### A table of calculated minimum direct gap, ionisation energy and electron affinity for films with (110) faces

Calculations with AM05 in SIESTA gave the minimum direct gap, ionisation energy and electron affinity for 12 films with (110) faces, which are tabulated below. Structural relaxation had been performed beforehand with PBEsol.

| crystal | crystal structure | film | minimum direct gap (eV) | ionisation energy (eV) | electron affinity (eV) |
|---|---|---|---|---|---|
| Lu2Si2O7(110) | C2/m | 5.3 Å | 3.7 | 6.244 | 2.6 |
| ScN(110) | rock salt | 6.3 Å | 1.0 | 3.026 | 2.2 |
| GeO2(110) | rutile | 9.4 Å | 1.2 | 7.478 | 6.2 |
| LiAlH4(110) | P-43m | 11.3 Å | 3.8 | 6.872 | 3.2 |
| YScN2(110) | P4/mmm | 4.7 Å | 0.2 | 2.463 | 2.2 |
| Pb3Te2Se(110) | I4/mmm | 9.5 Å | 0.7 | 4.422 | 3.7 |
| HfNF(110) | half-Heusler | 12.7 Å | 3.5 | 4.801 | 1.5 |
| SiGe(110) | zinc blende | 5.9 Å, H-capped | 1.6 | 4.579 | 3.0 |
| NaC(110) | I4_1/acd | 9.5 Å | 3.4 | 4.584 | 1.2 |
| Sn2SeS(110) | – | 8 Å, S at the surface | 0.8 | 4.420 | 3.7 |
| SnSe(110) | – | 8 Å, Se at the surface | 0.8 | 4.466 | 3.8 |
| SiC(110) | zinc blende | 15.4 Å, H-capped | 1.6 | 4.951 | 3.4 |

The ionisation energy tended to rise with the minimum direct gap. Against this tendency, the minimum direct gap of HfNF(110) (3.5 eV) exceeded that of GeO2(110) (1.2 eV), while the ionisation energy of HfNF(110), at 4.801 eV, was lower than that of GeO2(110), at 7.478 eV. The trend was likewise not followed by ScN(110) relative to Pb3Te2Se(110). The minimum direct gap was 1.0 eV for ScN(110) and 0.7 eV for Pb3Te2Se(110), while the ionisation energy was 3.026 eV for ScN(110) and 4.422 eV for Pb3Te2Se(110), so a larger minimum direct gap was paired with an ionisation energy that was lower. Of the crystals listed, LiAlH4(110) had the largest minimum direct gap (3.8 eV) and YScN2(110) the smallest (0.2 eV). Averaged over the 3 crystals that contain selenium, the minimum direct gap was 0.8 eV. The remaining crystals averaged 2.2 eV.